**Table of formation energy and maximum atomic spin moment, crystals of space group Pm that contain palladium**

The table below lists the formation energy and maximum atomic spin moment of 7 crystals of space group Pm that contain palladium, calculated with PBEsol in GPAW 26.7.0.

| crystal | formation energy (eV/atom) | max. spin moment of an atom (μB) |
|---|---|---|
| Fe3Co2Ni6Pd | -0.02 | 2.73 |
| VNi2Pd3Si2Ge | -0.47 | 0.96 |
| FeCo2Pd5 | 0.01 | 2.97 |
| FeCo2NiPd4 | 0.04 | 2.90 |
| FeCoNiPd | 0.03 | 2.74 |
| Fe9CoPdPt | 0.02 | 2.74 |
| TiV3CoPd3Si4 | -0.64 | 0.42 |

A larger maximum atomic spin moment generally goes together with a higher formation energy in this table. FeCo2Pd5 and FeCoNiPd run against this tendency. FeCo2Pd5 has the larger maximum atomic spin moment of the two (2.97 μB against 2.74 μB), yet its formation energy is lower (0.01 eV/atom against 0.03 eV/atom). The largest maximum atomic spin moment in the table belongs to FeCo2Pd5, at 2.97 μB. The smallest belongs to TiV3CoPd3Si4, at 0.42 μB. Not all of the crystals considered need be obtainable in practice. Calculations of this kind do not decide the matter, and some exist only on paper.